Listed below are the calculated distance to the site's neighbours and density of states near the Fermi level of 11 point defects in crystals that contain carbon. All values come from r2SCAN calculations carried out in VASP 6.6.1.

```
crystal    crystal structure                      defect  mean distance to neighbours (Å)  DOS within 0.4 eV of the Fermi level (states/eV per atom)
NbC                rock salt  Hf-doped, cell of 32 atoms                            2.258                                                       0.35
WC                   WC type   P-doped, cell of 36 atoms                            2.308                                                       0.12
Ti2C                   Fd-3m                       25% S                            2.311                                                       0.78
Nb2CN                   P3m1                    16.7% Ta                            2.211                                                       0.38
Ti2AlW2C3               P3m1                    16.7% Ge                            2.934                                                       0.30
ZrNb3C4                 R-3m                     6.25% P                            2.452                                                       0.30
Zr4TiCN4                Immm                     12.5% O                            2.366                                                       0.32
V2AlC               P6_3/mmc  Hg-doped, cell of 32 atoms                            2.846                                                       0.57
Hf2SnC              P6_3/mmc   O-doped, cell of 32 atoms                            2.315                                                       0.34
TiNbAlC                P-6m2                       25% N                            2.138                                                       0.35
Ti4WC5                  R-3m                      25% Ag                            2.316                                                       0.43
```

In this set of crystals, the distance to the site's neighbours does not follow the density of states near the Fermi level in any recognizable way. The density of states near the Fermi level is highest for Ti2C with 25% S, at 0.78 states/eV per atom, and lowest for P-doped WC, at 0.12 states/eV per atom.